**Crystals of space group Cm: shear modulus and volume per atom**

For 17 crystals of space group Cm, this entry gives shear modulus and volume per atom as obtained from PET-OMat-S calculations in UPET 0.3.1.

| crystal | shear modulus (GPa) | volume per atom (Å³) |
|---|---|---|
| Al2GaB3N6 | 137 | 8.5 |
| AlB5P2N4 | 65 | 10.8 |
| Ta5WC2N4 | 174 | 11.6 |
| ScAl2GaN4 | 80 | 11.9 |
| CoRu | 135 | 12.3 |
| Ni7PtSi8 | 62 | 12.6 |
| Co4Ni2PtIrSi8 | 78 | 12.7 |
| Al5Ni2Cu3 | 68 | 13.5 |
| W4MoSi7Ge3 | 146 | 14.2 |
| WMoN3F3 | 44 | 16.1 |
| Cu6SeS5 | 22 | 17.4 |
| ScAlInBP4 | 40 | 18.8 |
| IrTeS | 42 | 21.0 |
| GeSnAsP | 28 | 22.0 |
| AlGa2In2As5 | 32 | 25.9 |
| Ga4BiSbAsP | 28 | 26.9 |
| BiSbTe2Se | 6 | 34.5 |

A higher shear modulus goes, on the whole, with a smaller volume per atom. Against the trend, W4MoSi7Ge3 combines a higher shear modulus than AlB5P2N4 (146 GPa versus 65 GPa) with a larger volume per atom (14.2 Å³ versus 10.8 Å³). Between BiSbTe2Se, at 6 GPa, and Ta5WC2N4, at 174 GPa, lie all other shear moduli of the table.